**A computational survey of longitudinal speed of sound and Debye temperature in crystals that contain carbon**

The longitudinal speed of sound and Debye temperature of 11 crystals that contain carbon were determined by PBEsol calculations in VASP and are presented below.

| crystal | structure | longitudinal speed of sound (km/s) | elastic Debye temperature (K) |
|---|---|---|---|
| Ti4CN3 | P4/mmm | 10.3 | 965.52 |
| TaWC2 | P4/mmm | 6.6 | 567.74 |
| Ta2SeC | Imm2 | 5.7 | 457.73 |
| In2Ni6C | Fm-3m | 5.2 | 358.72 |
| ZrTa2C3 | Immm | 7.1 | 626.68 |
| Zr2HfC | P6_3/mmc | 5.2 | 377.37 |
| Mg2CdC3N6 | C2/m | 6.4 | 427.06 |
| Ni3AgC | Pm-3m | 5.8 | 410.16 |
| HgCN2 | R-3m | 3.8 | 179.72 |
| V4CN3 | Pm-3m | 9.9 | 920.98 |
| ZrTiCN | P4/mmm | 9.0 | 809.23 |

Among the crystals considered, Ti4CN3 has the highest longitudinal speed of sound (10.3 km/s), while HgCN2 has the lowest (3.8 km/s). Crystals with a higher longitudinal speed of sound tend to have a higher Debye temperature. This tendency is not without exceptions. Although Mg2CdC3N6 has the higher longitudinal speed of sound (6.4 km/s against 5.7 km/s for Ta2SeC), its Debye temperature of 427.06 K is lower than that of Ta2SeC, 457.73 K. Averaged over the 5 crystals that contain nitrogen, the longitudinal speed of sound is 7.9 km/s. The other crystals average 5.9 km/s.